Films with (110) faces, calculated band gap and ionisation energy

Logged here are 7 films with (110) faces with their band gap and ionisation energy, computed at the PBE+D3 level using GPAW. The crystal structures had been relaxed beforehand with PBEsol.

| crystal | crystal structure | film | band gap (eV) | ionisation energy (eV) |
|---|---|---|---|---|
| ZnCl2(110) | I-42d | 7.8 Å | 3.874 | 7.656 |
| AlAs(110) | zinc blende | 14.1 Å | 0.809 | 5.320 |
| CdTe(110) | zinc blende | 13.8 Å | 1.276 | 5.226 |
| Ga2AsP(110) | I-42d | 13.7 Å | 0.841 | 5.101 |
| Zn3TeSe2(110) | – | 12 Å, Te at the surface | 1.499 | 5.019 |
| InAs(110) | zinc blende | 10.7 Å | 0.674 | 4.841 |
| ZnSnSbAs(110) | – | 9 Å, As at the surface | 0.307 | 4.721 |

There is a general tendency in the table for a higher ionisation energy to go with a larger band gap, although it does not hold for every pair. It does not hold for AlAs(110) against Zn3TeSe2(110): ionisation energy 5.320 eV against 5.019 eV, but band gap 0.809 eV against 1.499 eV, so the band gap of AlAs(110) is smaller.